The table contains 14 sheets that contain tin. For each crystal it shows the minimum direct gap and ionisation energy, calculated with HSE06@PBE in GPAW. The structures used here are not relaxed with the same method. They were relaxed earlier with r2SCAN+rVV10.

| crystal | form | minimum direct gap (eV) | ionisation energy (eV) |
|---|---|---|---|
| GeSnSeS | 2 layers | 1.6 | 5.009 |
| NbSn2BiO6 | single layer | 4.2 | 6.054 |
| Sn2TeSe | single layer | 1.3 | 4.446 |
| MgSnP2S6 | single layer | 3.1 | 6.075 |
| GeSnS3 | 2 layers | 2.4 | 5.910 |
| SnPHO3 | single layer | 5.2 | 6.842 |
| GeSnSb4Te8 | 2 layers | 0.7 | 4.724 |
| GeSnBi4Te8 | 2 layers | 1.0 | 5.067 |
| SnPbO2 | single layer | 3.6 | 5.290 |
| Sn2SeS | single layer | 2.0 | 4.842 |
| SnBiSbTe4 | 2 layers | 0.7 | 4.913 |
| SnSe | 3 layers | 1.6 | 4.692 |
| SnPS3 | single layer | 2.7 | 6.177 |
| HfSnO3 | single layer | 5.0 | 6.212 |

The mean minimum direct gap is 4.5 eV for the 4 crystals that contain oxygen and 1.7 eV for the crystals that do not. The table shows a tendency for the ionisation energy to increase with the minimum direct gap. Some crystals do not fit this tendency. Sn2SeS and GeSnBi4Te8 do not follow this tendency. Sn2SeS has the larger minimum direct gap (2.0 eV against 1.0 eV), but its ionisation energy is lower (4.842 eV against 5.067 eV).